Table of change in volume per atom and density of states near the Fermi level for indium-doped crystals

We calculated the change in volume per atom and density of states near the Fermi level of 10 indium-doped crystals with PBE, using CP2K. The results are listed below.

| crystal | crystal structure | defect | change in volume (%) | DOS within 0.4 eV of the Fermi level (states/eV per atom) |
|---|---|---|---|---|
| Si3Ge4Sn | R3m | In-doped, cell of 32 atoms | -0.3 | 0.08 |
| Si2Ge3Sn | P3m1 | In-doped, cell of 24 atoms | -0.5 | 0.11 |
| GeSn7 | P-43m | In-doped, cell of 32 atoms | 0.9 | 0.14 |
| Ge7Pb | P3m1 | In-doped, cell of 32 atoms | 1.3 | 0.14 |
| SrAl2Si2 | P-3m1 | In-doped, cell of 30 atoms | 2.1 | 0.19 |
| W3Si5Ge | Cm | In-doped, cell of 27 atoms | 2.5 | 0.20 |
| PtTeSe | P3m1 | In-doped, cell of 27 atoms | 3.2 | 0.27 |
| Al4CuPt | Cmme | In-doped, cell of 36 atoms | 1.4 | 0.38 |
| ZnGeSb2 | P-4m2 | In-doped, cell of 32 atoms | 1.4 | 0.43 |
| Ti2CuS4 | spinel | In-doped, cell of 28 atoms | 3.3 | 0.60 |

Compared pair by pair, the crystal whose change in volume per atom is larger usually has the higher density of states near the Fermi level too. The tendency does not hold for In-doped W3Si5Ge and In-doped ZnGeSb2. Although In-doped W3Si5Ge has a larger change in volume per atom (2.5 % against 1.4 %), its density of states near the Fermi level of 0.20 states/eV per atom is lower than the 0.43 states/eV per atom of In-doped ZnGeSb2. In-doped Ti2CuS4 has the highest density of states near the Fermi level in the table, 0.60 states/eV per atom, and In-doped Si3Ge4Sn has the lowest density of states near the Fermi level, 0.08 states/eV per atom. The mean density of states near the Fermi level is 0.11 states/eV per atom among the 3 crystals that contain tin and 0.32 states/eV per atom among the rest.